Values of Young's modulus and band gap for crystals that contain molybdenum

For 6 crystals that contain molybdenum, the table gives the Young's modulus and band gap as calculated with PBEsol in GPAW.

\begin{tabular}{lrrr}
\hline
crystal & structure & Young's modulus (GPa) & band gap (eV) \\
\hline
TiVIrMo & F-43m & 315.85 & 0.00 \\
Al2PtMo & P4/mmm & 177.45 & 0.00 \\
Ba2CaMoO6 & Fm-3m & 168.13 & 2.08 \\
KAgMo2C2 & P-6m2 & 128.11 & 0.00 \\
Sr2CaMoO6 & Fm-3m & 96.85 & 2.04 \\
Sr2WMoO8 & I-4 & 87.00 & 3.93 \\
\hline
\end{tabular}

On the whole, the Young's modulus falls as the band gap rises, though not in every case. A counterexample is Ba2CaMoO6, whose band gap of 2.08 eV is larger than the 0.00 eV of KAgMo2C2, while its Young's modulus, 168.13 GPa, is higher than the 128.11 GPa found for KAgMo2C2. The 3 crystals that contain oxygen have a mean band gap of 2.68 eV, the others one of 0.00 eV.